Calculated volume per atom, formation energy and density of crystals of four elements

I used SevenNet with SevenNet-l3i5+D3(BJ) to calculate the volume per atom, formation energy and density for 14 crystals of four elements. The table gives the values I obtained.

| crystal | volume per atom (Å³) | formation energy (eV/atom) | density (g/cm³) |
|---|---|---|---|
| NaAgHI (P4mm) | 23.488 | -0.04 | 4.57 |
| Cd3Sn3Se5S (P3m1) | 31.814 | -0.39 | 4.87 |
| Sc2AlGaS6 (Cm) | 19.754 | -1.43 | 3.19 |
| ZrHfBr4Cl4 (P2) | 29.879 | -1.78 | 4.06 |
| BaCdAsF (P4/nmm) | 23.236 | -1.91 | 6.14 |
| SrCaSn2O6 (Imm2) | 13.149 | -2.34 | 5.82 |
| Al6Cd4SO12 (I-43m) | 15.262 | -2.35 | 3.95 |
| BaLiTeF (P4/nmm) | 24.143 | -2.38 | 5.00 |
| NbInSi2O8 (I-4m2) | 10.836 | -2.44 | 5.00 |
| BaZrSi2O7 (Imma) | 10.771 | -2.74 | 5.56 |
| Ba2TiSnO6 (P4mm) | 13.760 | -2.76 | 6.48 |
| BaTi2PbO6 (Imm2) | 12.847 | -2.77 | 6.93 |
| Ba2ZrHfO6 (I4/m) | 14.884 | -3.40 | 7.14 |
| SrCaHf2O6 (Imm2) | 13.268 | -3.48 | 7.27 |

In general I found that a higher formation energy goes together with a lower density, but not in every case. I noticed at least one case that does not fit. With -1.91 eV/atom, the formation energy of BaCdAsF is higher than the -2.44 eV/atom of NbInSi2O8, but the density of BaCdAsF is higher, at 6.14 g/cm³ against 5.00 g/cm³. The comparison of Cd3Sn3Se5S with Al6Cd4SO12 breaks the tendency too: Cd3Sn3Se5S has a higher formation energy, -0.39 eV/atom rather than -2.35 eV/atom, but a density that is higher, 4.87 g/cm³ rather than 3.95 g/cm³. I found that SrCaSn2O6 and Al6Cd4SO12 are very close in formation energy, with -2.34 eV/atom and -2.35 eV/atom, while the density is 5.82 g/cm³ for the first and 3.95 g/cm³ for the second. Calculations of this kind say nothing about whether all of these crystals can be made, and a few of them have only been described on paper.